### Minimum optical phonon frequency and volume per atom of crystals of space group Pmc2_1

The table lists the minimum optical phonon frequency and volume per atom of 17 crystals of space group Pmc2_1, calculated with PBEsol in VASP 6.6.1.

| crystal | min. optical phonon at Γ (cm⁻¹) | volume per atom (Å³) |
|---|---|---|
| Hg2SeS | 20 | 27.236 |
| MgZnSe2 | 50 | 24.273 |
| Cu2BrCl | 19 | 20.130 |
| AlTlPN | 49 | 18.050 |
| LiHS | 42 | 15.179 |
| ZnGeO2 | 60 | 15.146 |
| PdIrSi2 | 95 | 14.347 |
| ZnCdO2 | 52 | 13.897 |
| InBPN | 70 | 13.641 |
| CaAlNO | 125 | 13.273 |
| CoPtSi2 | 93 | 13.057 |
| CoPdSi2 | 130 | 12.864 |
| CoCuSiGe | 125 | 12.858 |
| NiRuSi2 | 137 | 12.573 |
| Ni2SiGe | 125 | 12.469 |
| CoNiSiGe | 127 | 12.251 |
| ZnGaNO | 106 | 11.652 |

In most pairs of crystals, the one with the higher minimum optical phonon frequency has the smaller volume per atom. Compare CoPdSi2 with ZnGaNO: CoPdSi2 has the higher minimum optical phonon frequency (130 cm⁻¹ versus 106 cm⁻¹) but the larger volume per atom (12.864 Å³ versus 11.652 Å³). Hg2SeS has the largest volume per atom in the table, 27.236 Å³, and ZnGaNO the smallest, 11.652 Å³.